**Crystals of the Cu3Au type, with calculated density and lattice parameter a**

Listed below are 17 crystals of the Cu3Au type. For each, the density and lattice parameter a were calculated with PBE, using VASP.

| crystal | density (g/cm³) | a (Å) |
|---|---|---|
| Cs3Pr | 2.94 | 6.728 |
| Sc3Be | 2.98 | 4.312 |
| TiAl3 | 3.40 | 3.981 |
| Ba3Zn | 4.21 | 5.733 |
| RuB3 | 6.83 | 3.190 |
| HfSi3 | 6.96 | 3.971 |
| Ba3Os | 7.09 | 5.205 |
| HfGe3 | 8.96 | 4.188 |
| HfC3 | 9.35 | 3.366 |
| Mo3As | 9.72 | 3.957 |
| CsRh3 | 9.92 | 4.197 |
| BeRh3 | 10.17 | 3.729 |
| Pd3Sn | 11.05 | 4.037 |
| Hf3Pd | 13.20 | 4.322 |
| TiTa3 | 13.36 | 4.188 |
| Au3Cl | 13.79 | 4.225 |
| InPt3 | 17.55 | 4.046 |

Among these crystals, the lattice parameter a is largest for Cs3Pr (6.728 Å). It is smallest for RuB3 (3.190 Å). No clear link between the lattice parameter a and the density appears in these data.